The mean nearest-neighbour distance, density and minimum direct gap of crystals of four elements

This table collects calculated values of mean nearest-neighbour distance, density and minimum direct gap for 7 crystals of four elements. The calculations used PBE+D4+U as implemented in VASP. These calculations say nothing about whether every crystal listed can be made. A few exist only on paper.

```
crystal	structure	mean nearest-neighbour distance (Å)	density (g/cm³)	minimum direct gap (eV)
Cs2AlCuBr6	Fm-3m	2.801	4.751	1.00
Cs2AlCuCl6	Fm-3m	2.628	3.799	1.93
In2Cu2SeS3	C2	2.364	5.051	0.65
Ga2Cu2SeS3	C2	2.300	4.773	1.38
AlInCdO4	R3m	2.004	6.078	1.12
MgAlInO4	R3m	1.947	4.840	2.82
ZnAlInO4	R3m	1.942	5.754	2.30
```

Among these crystals, AlInCdO4 reaches the highest density. The crystal with the lowest density is Cs2AlCuCl6. The mean nearest-neighbour distance and the density broadly run in opposite directions. Compare Cs2AlCuBr6 with Cs2AlCuCl6. The mean nearest-neighbour distance is 2.801 Å for Cs2AlCuBr6 and 2.628 Å for Cs2AlCuCl6. The density, however, is 4.751 g/cm³ for Cs2AlCuBr6 and 3.799 g/cm³ for Cs2AlCuCl6, so it is higher for Cs2AlCuBr6. For the 4 crystals that contain indium, the mean density is 5.431 g/cm³. It is 4.441 g/cm³ for all other crystals.